The following table gathers 7 films that contain osmium. For each of them, the mean nearest-neighbour distance, density of states near the Fermi level and surface energy were obtained by calculation with PBEsol in the unnamed plane-wave code.

```
crystal        crystal structure    film  mean nearest-neighbour distance (Å)  DOS within 0.2 eV of the Fermi level (states/eV per atom)  surface energy (J/m²)
ScOs2(10-10)            P6_3/mmc   4.5 Å                                2.593                                                        1.5                    2.7
Al2RhOs(110)             Heusler   8.4 Å                                2.548                                                        0.6                    2.6
ThOs2Si2(100)             I4/mmm   8.4 Å                                2.508                                                        0.7                    2.5
RuOsB4(110)                 Pmm2   4.9 Å                                1.866                                                        0.4                    2.5
Pt4Os(10-11)                R-3m   4.8 Å                                2.551                                                        1.3                    2.2
LiOsO3(11-20)               R-3c   7.6 Å                                1.861                                                        0.4                    1.4
Rb2OsBr6(111)              Fm-3m  11.9 Å                                2.718                                                        0.6                    0.1
```

A higher density of states near the Fermi level mostly goes together with a larger mean nearest-neighbour distance in this table, although some crystals depart from this. Exceptions exist, and Pt4Os(10-11) and Rb2OsBr6(111) provide one. Although Pt4Os(10-11) has the higher density of states near the Fermi level of the two, 1.3 states/eV per atom against 0.6 states/eV per atom, its mean nearest-neighbour distance of 2.551 Å is smaller than that of Rb2OsBr6(111), 2.718 Å.